For 17 crystals that contain nickel, the formation energy and maximum zone-centre phonon frequency without LO shift were calculated with SevenNet-l3i5 in SevenNet. The values are given below. Mean atomic masses are taken from the formulas, not from the calculations.

```
crystal       structure  mean atomic mass (u)  formation energy (eV/atom)  max. phonon at Γ, no LO shift (cm⁻¹)
CoNi3W8           Pm-3m                142.14                        0.66                                251.53
V8CoNi3           Pm-3m                 53.55                        0.41                                320.86
Ni2Pd         CdI2 type                 74.60                        0.06                                279.42
CoNiCu             I4mm                 60.39                        0.03                                322.26
FeNi          CsCl type                 57.27                       −0.05                                253.36
FeCoNi             I4mm                 57.82                       −0.07                                289.31
TaGa2Ni          I4/mmm                 94.77                       −0.07                                198.14
In4Ni7Au           P2/m                 88.93                       −0.09                                224.11
NdNi3C            Pm-3m                 66.47                       −0.09                                453.47
NiIrGe           P4/nmm                107.85                       −0.28                                315.93
Al6CoNiCu4         P2/m                 44.48                       −0.29                                460.39
CoNiB2           Pmn2_1                 34.81                       −0.33                                687.16
Ni2SiGe          Pmc2_1                 54.53                       −0.40                                347.04
Ni4Si3Ge             Pm                 48.96                       −0.46                                361.75
HfCoNi2Si4           Pm                 58.39                       −0.50                                467.13
Ni5Pt3Si5Ge3         Pm                 77.31                       −0.51                                381.50
NiPt3Si4         Pmc2_1                 94.53                       −0.64                                389.50
```

The highest maximum zone-centre phonon frequency without LO shift in the table is found for CoNiB2 (687.16 cm⁻¹), the lowest for TaGa2Ni (198.14 cm⁻¹). A higher formation energy tends to go with a lower maximum zone-centre phonon frequency without LO shift, though not in every case. Against the tendency, the maximum zone-centre phonon frequency without LO shift of V8CoNi3 is higher than that of In4Ni7Au (320.86 cm⁻¹ against 224.11 cm⁻¹), although V8CoNi3 has the higher formation energy (0.41 eV/atom against −0.09 eV/atom). An exception is also observed between NdNi3C and Ni2SiGe. With formation energy values of −0.09 eV/atom and −0.40 eV/atom, the higher formation energy belongs to NdNi3C. However, the maximum zone-centre phonon frequency without LO shift of NdNi3C (453.47 cm⁻¹) is higher than that of Ni2SiGe (347.04 cm⁻¹).